**Computed gap between filled and empty levels and maximum atomic spin moment for a set of point defects in crystals that contain zinc**

Listed below are the gap between filled and empty levels and maximum atomic spin moment of 11 point defects in crystals that contain zinc, each of them calculated at the HSE03 level with VASP. Before these calculations were carried out, the crystal structures had been relaxed with a different method, PBEsol.

```
crystal      crystal structure                                                              defect  gap between filled and empty levels (eV)  max. spin moment of an atom (μB)
ZnGa2O4                 spinel                                          Mn-doped, cell of 28 atoms                                      2.61                              4.51
Mn3Zn2O8                P6_3mc                 O vacancy (next to 2 Mn and 1 Zn), cell of 25 atoms                                      0.44                              3.62
ZnCdW2O8                    P2                                                             12.5% F                                      0.83                              0.81
MgZnO2                    P3m1                                          Cu-doped, cell of 32 atoms                                      0.00                              0.62
Sc2ZnSnO6                   R3                                                             16.7% N                                      1.89                              0.56
Mg2ZnO3                  P-3m1   N-doped, +3% biaxial strain in the (0001) plane, cell of 24 atoms                                      0.00                              0.47
ZnSnSe2                     Pm                                          Sb-doped, cell of 32 atoms                                      0.14                              0.27
Mg3ZnCd2Se6                 Cm                                                             8.33% P                                      0.00                              0.26
ZnAl4CdO8                F-43m                                 Cd-on-Al antisite, cell of 28 atoms                                      0.16                              0.16
Mg4ZnCdO6                P-3m1                                          Li-doped, cell of 48 atoms                                      0.00                              0.12
K4ZnP2                    R-3m  Ga-doped, +3% biaxial strain in the (0001) plane, cell of 28 atoms                                      0.00                              0.02
```

Of all the crystals listed, Mn-doped ZnGa2O4 shows the largest maximum atomic spin moment (4.51 μB), while the smallest maximum atomic spin moment belongs to Ga-doped K4ZnP2 (0.02 μB). On the whole, crystals with a larger gap between filled and empty levels also tend to have a larger maximum atomic spin moment, although the tendency is not without exceptions. The Cd-on-Al antisite in ZnAl4CdO8 runs against this tendency: its gap between filled and empty levels of 0.16 eV is larger than that of Cu-doped MgZnO2 (0.00 eV), yet its maximum atomic spin moment, 0.16 μB, is smaller than the 0.62 μB found for Cu-doped MgZnO2.